# Values of minimum direct gaps across crystals of space group P3_121

The table below holds the minimum direct gaps of 10 crystals of space group P3_121, obtained from HSE06 calculations performed in VASP. Prior relaxation of the structures used PBEsol. The mean atomic mass requires no calculation, as the formula determines it.

<table>
<tr><th>crystal</th><th>mean atomic mass (u)</th><th>minimum direct gap (eV)</th></tr>
<tr><td>GeO2</td><td>34.88</td><td>5.399</td></tr>
<tr><td>SnO2</td><td>50.24</td><td>3.351</td></tr>
<tr><td>TiO2</td><td>26.62</td><td>5.146</td></tr>
<tr><td>Se</td><td>78.97</td><td>1.133</td></tr>
<tr><td>HgTe</td><td>164.09</td><td>0.975</td></tr>
<tr><td>BaZnO2</td><td>58.68</td><td>3.995</td></tr>
<tr><td>HgSe</td><td>139.78</td><td>1.325</td></tr>
<tr><td>ZrO2</td><td>41.07</td><td>6.149</td></tr>
<tr><td>CdTe</td><td>120.00</td><td>1.107</td></tr>
<tr><td>BaHgO2</td><td>92.48</td><td>3.905</td></tr>
</table>

The largest minimum direct gap belongs to ZrO2 (6.149 eV), the smallest to HgTe (0.975 eV). In most cases, the mean atomic mass is lower where the minimum direct gap is larger. ZrO2 departs from this trend: its minimum direct gap of 6.149 eV exceeds the 5.146 eV of TiO2, yet its mean atomic mass of 41.07 u is higher than the 26.62 u of TiO2. A mean minimum direct gap of 4.657 eV is found for the 6 crystals that contain oxygen, against 1.135 eV for all others.